## Crystals of two elements: computed volume per atom and density

Using GPAW with BLYP+D3, the volume per atom and density were calculated for 11 crystals of two elements, and the table below gives the values. The mean atomic mass in the table is not a result of the calculations but follows from the formula.

```json
[
  {"crystal": "CdSe (wurtzite)", "volume per atom (Å³)": 28.7, "mean atomic mass (u)": 96, "density (g/cm³)": 5.5},
  {"crystal": "SnSe2 (CdI2 type)", "volume per atom (Å³)": 28.1, "mean atomic mass (u)": 92, "density (g/cm³)": 5.5},
  {"crystal": "ZrSe2 (CdI2 type)", "volume per atom (Å³)": 26.7, "mean atomic mass (u)": 83, "density (g/cm³)": 5.2},
  {"crystal": "GaP (wurtzite)", "volume per atom (Å³)": 21.5, "mean atomic mass (u)": 50, "density (g/cm³)": 3.9},
  {"crystal": "TaS2 (P6_3/mmc)", "volume per atom (Å³)": 19.7, "mean atomic mass (u)": 82, "density (g/cm³)": 6.9},
  {"crystal": "ZnS (wurtzite)", "volume per atom (Å³)": 19.6, "mean atomic mass (u)": 49, "density (g/cm³)": 4.1},
  {"crystal": "SiO2 (R32)", "volume per atom (Å³)": 16.4, "mean atomic mass (u)": 20, "density (g/cm³)": 2.0},
  {"crystal": "MoP (WC type)", "volume per atom (Å³)": 14.6, "mean atomic mass (u)": 63, "density (g/cm³)": 7.2},
  {"crystal": "SnO2 (P4_2/mnm)", "volume per atom (Å³)": 12.5, "mean atomic mass (u)": 50, "density (g/cm³)": 6.7},
  {"crystal": "ZnO (wurtzite)", "volume per atom (Å³)": 12.3, "mean atomic mass (u)": 41, "density (g/cm³)": 5.5},
  {"crystal": "MgB2 (P6/mmm)", "volume per atom (Å³)": 9.2, "mean atomic mass (u)": 15, "density (g/cm³)": 2.8}
]
```

A tendency can be seen for the volume per atom to be larger in crystals whose mean atomic mass is higher. Compared with ZnS, MoP has the higher mean atomic mass (63 u against 49 u). Even so, its volume per atom is smaller: 14.6 Å³ against 19.6 Å³. The 3 crystals that contain selenium have a mean volume per atom of 27.8 Å³, the others one of 15.7 Å³.